My calculations with PBEsol in GPAW 26.7.0 gave the density and volume per atom of the 9 crystals that contain platinum shown in the table. The mean atomic mass in the table is not a result of my calculations. It follows directly from the formula of each crystal.

```
crystal              density (g/cm³)  mean atomic mass (u)  volume per atom (Å³)
Ta2NiPtSi2 (P2_1/m)           13.218                 112.0                  14.1
PdPtSi (Amm2)                 12.908                 109.9                  14.1
Pt2Ir2WMo3 (Pmm2)             17.586                 155.8                  14.7
PtIr5W6 (Pmm2)                21.191                 188.3                  14.8
Ag2Pt2WMo3 (Pmm2)             14.644                 134.7                  15.3
ZrPtSi (P4/nmm)                9.075                 104.8                  19.2
PtSnSeS3 (Ima2)                5.982                  81.5                  22.6
BaPtSi (P2_13)                 8.200                 120.2                  24.3
Rb2PtBr6 (Fm-3m)               5.015                  93.9                  31.1
```

The density ranges from 5.015 g/cm³ for Rb2PtBr6 to 21.191 g/cm³ for PtIr5W6. As far as I can see, the density tends to be higher where the mean atomic mass is higher, with some exceptions. For BaPtSi and PdPtSi, the relation is reversed. The mean atomic mass of BaPtSi is higher (120.2 u against 109.9 u), but its density is lower (8.200 g/cm³ against 12.908 g/cm³). Density is the mean atomic mass divided by the volume per atom. For BaPtSi the volume per atom is 24.3 Å³, and for PdPtSi it is 14.1 Å³. This is why BaPtSi is less dense than PdPtSi, even though its atoms are heavier. Averaged over the 3 crystals that contain tungsten, the density is 17.807 g/cm³. For the remaining crystals the average is 9.066 g/cm³.